The table below gives maximum atomic spin moment and density of states near the Fermi level for 10 films that contain nickel, all calculated with AM05 using SIESTA. The crystal structures were relaxed with PBE before these calculations.

| crystal | crystal structure | film | max. spin moment of an atom (μB) | DOS within 0.2 eV of the Fermi level (states/eV per atom) |
|---|---|---|---|---|
| FeNi2(110) | I4/mmm | 7.1 Å | 3.0 | 1.12 |
| Fe2NiRu(110) | P4/mmm | 4.2 Å | 3.0 | 1.67 |
| Fe5Ni4Pt(110) | Pmmm | 8.4 Å | 3.0 | 0.92 |
| Fe2CoNi(110) | P4/mmm | 6.2 Å | 2.9 | 0.95 |
| Fe2Ni2Pd(001) | – | 13 Å, Pd at the surface | 2.9 | 0.95 |
| Fe2Ni2Pt(001) | – | 13 Å, Pt at the surface | 2.9 | 0.96 |
| Fe2Ni3(001) | – | 13 Å, Ni at the surface | 2.7 | 1.00 |
| Fe2CoNi2(001) | – | 13 Å, Co at the surface | 2.7 | 1.03 |
| Fe3Ni2Sb10(001) | – | 8 Å, Ni at the surface | 1.7 | 0.92 |
| Ni3Pd(111) | Cu3Au type | 6.3 Å | 0.8 | 2.08 |

In this set, density of states near the Fermi level and maximum atomic spin moment do not seem to be related in any clear way.